Table of net spin moments per atom for crystals of space group C2/m that contain oxygen

Listed below are 8 crystals of space group C2/m that contain oxygen. Their net spin moments per atom were calculated in VASP with r2SCAN. Crystal structures relaxed with PBE+U before these calculations. Mean atomic mass follows from the formula, not from the calculations.

| crystal | net moment per atom (μB) | mean atomic mass (u) |
|---|---|---|
| K2Mn9O19 | 0.9 | 29 |
| NaNi5O6 | 0.8 | 34 |
| K4FeO3 | 0.5 | 33 |
| V3ZnCu2O8 | 0.1 | 34 |
| Ba3Ti4Mn2O15 | 0.0 | 40 |
| Sr2FeSb2O8 | 0.0 | 46 |
| Li3Cr2SbO6 | 0.0 | 29 |
| KLiMnO2 | 0.0 | 27 |

In this table, mean atomic mass does not follow net spin moment per atom in any clear way.